The table lists the volume per atom, elastic constant C12 and elastic constant C44 of 7 crystals that contain nitrogen, calculated with LDA in CP2K.

```
crystal    structure  volume per atom (Å³)  C12 (GPa)  C44 (GPa)
BN       zinc blende                 5.750     180.68        475
GaBN2            R3m                 8.440     179.34        138
VN         rock salt                 8.273     177.65        139
Sc3AlN4        Pm-3m                10.312     122.40        190
Sc2InN3        P-3m1                11.381     121.09        107
GaInN2         P-4m2                13.136      67.68        108
Al3P2N         I-4m2                16.071      53.22         72
```

- The volume per atom tends to be smaller where the elastic constant C12 is higher.
- Compare GaBN2 and VN: the elastic constant C12 is 179.34 GPa against 177.65 GPa, the volume per atom 8.440 Å³ against 8.273 Å³, so GaBN2 combines a higher elastic constant C12 with a volume per atom that is larger.
- The volume per atom ranges from 5.750 Å³ for BN to 16.071 Å³ for Al3P2N.

The densities are probably slightly high, since LDA usually gives slightly smaller volumes than measured.